For 9 films with (001) faces that contain silicon, the table shows work function and mean nearest-neighbour distance. These are results of LDA calculations run in GPAW.

```
crystal        crystal structure                    film  work function (eV)  mean nearest-neighbour distance (Å)
MoSiAs(001)                    –  8 Å, As at the surface                 4.9                                2.595
MoSiGe(001)                    –  8 Å, Ge at the surface                 4.6                                2.579
NbSi2(001)                I4/mmm                  12.2 Å                 4.4                                2.552
W3Si4Ge2(001)               C2/m                  13.7 Å                 4.6                                2.543
TiSiGe(001)                 C2/c                  10.7 Å                 4.1                                2.528
TiSi2(001)                  Fddd                   8.4 Å                 4.0                                2.486
VSi2(001)                      –  10 Å, V at the surface                 4.4                                2.430
Si(001)                 I4_1/amd                   7.9 Å                 4.6                                2.424
Co2SiGe(001)                P2_1                  13.4 Å                 4.8                                2.274
```

No clear pattern links the mean nearest-neighbour distance to the work function among these crystals. The mean nearest-neighbour distance ranges from 2.274 Å for Co2SiGe(001) to 2.595 Å for MoSiAs(001).